Calculated Young's modulus and volume per atom of crystals that contain cadmium

The 10 crystals that contain cadmium in the table below were treated with r2SCAN in the unnamed code, and their calculated Young's modulus and volume per atom are listed.

\begin{tabular}{lrr}
\hline
crystal & Young's modulus (GPa) & volume per atom (Å³) \\
\hline
CdHg3Te4 (P-43m) & 30.0 & 35.5 \\
BaNa2CdSb2 (Pmc2\_1) & 37.0 & 31.4 \\
Cd3PbTe4 (Pm-3m) & 62.7 & 29.8 \\
Cd3TeSeS (P3m1) & 41.2 & 29.6 \\
K2ZnCdP2 (P-6m2) & 60.8 & 26.1 \\
CdGeAs2 (I-42d) & 79.7 & 25.3 \\
CdP2 (I4\_122) & 72.6 & 22.4 \\
CdP4 (P2\_1/c) & 83.2 & 20.7 \\
MgIn4CdO8 (F-43m) & 146.0 & 13.4 \\
ZnCdHgO3 (C2/m) & 74.4 & 13.2 \\
\hline
\end{tabular}

Values of the Young's modulus range from 30.0 GPa for CdHg3Te4 to 146.0 GPa for MgIn4CdO8. A larger volume per atom is, on the whole, accompanied by a lower Young's modulus. This tendency is not without exceptions. CdP4 has a larger volume per atom than ZnCdHgO3 (20.7 Å³ against 13.2 Å³), yet its Young's modulus is higher (83.2 GPa against 74.4 GPa). Averaged over the 3 crystals that contain tellurium, the Young's modulus is 44.6 GPa. For the other crystals the mean is 79.1 GPa.